### Calculated density of states near the Fermi level, surface energy, work function and mean nearest-neighbour distance for films that contain silicon

What follows is a table of density of states near the Fermi level, surface energy, work function and mean nearest-neighbour distance for 9 films that contain silicon, computed with PBE in VASP 6.6.1.

```
crystal,crystal structure,film,DOS within 0.2 eV of the Fermi level (states/eV per atom),surface energy (J/m²),work function (eV),mean nearest-neighbour distance (Å)
ZrPtSi2(110),Pmn2_1,10.0 Å,0.469,1.09,4.553,2.512
CoAuSi2(100),Pmn2_1,10.5 Å,0.520,1.30,4.727,2.303
LaCo2SiGe(100),I4mm,4.0 Å,0.911,1.49,3.815,2.373
YbZrSi2(010),Amm2,8.2 Å,0.784,1.55,3.597,2.636
Ni2SiGe(010),P2_1/m,6.8 Å,0.444,1.57,4.602,2.283
CoSi2(110),fluorite,3.8 Å,0.641,1.58,4.748,2.287
ZrNbSi2(11-20),R-3m,7.4 Å,0.683,1.83,4.300,2.543
VCo2NiSi2(100),Pmn2_1,5.4 Å,0.952,2.29,4.722,2.279
WMoSi4(010),Cmmm,15.8 Å,0.321,2.41,4.467,2.575
```

For these crystals, knowing the surface energy tells you little about the work function. The highest surface energy in the table belongs to WMoSi4(010) at 2.41 J/m², and the lowest to ZrPtSi2(110) at 1.09 J/m².